# Computed shear modulus and bulk modulus of crystals of three elements

The shear modulus and bulk modulus in the following table were computed in UPET with PET-OMat-S, for 8 crystals of three elements.

```
crystal    structure  shear modulus (GPa)  bulk modulus (GPa)
Al2Co3Cu3       Amm2                 55.4               151.1
FeCo2Sn3        Cmmm                 47.2                98.3
Nb2Se8I         I422                  5.8                15.0
TaAl2Co         Fmmm                 33.2               139.3
VCr3N4          Pmmm                109.7               278.6
K2ReCl6        Fm-3m                  5.4                11.4
MnFe3Co2       P-3m1                 90.8               204.9
ZrGeN2          R-3m                 83.1               138.1
```

Crystals with a higher bulk modulus mostly have a higher shear modulus as well. This does not hold for Al2Co3Cu3 and ZrGeN2. Although Al2Co3Cu3 has a higher bulk modulus, 151.1 GPa against 138.1 GPa, its shear modulus of 55.4 GPa is lower than the 83.1 GPa of ZrGeN2. Of all the crystals here, VCr3N4 has the highest bulk modulus (278.6 GPa), while K2ReCl6 has the lowest (11.4 GPa).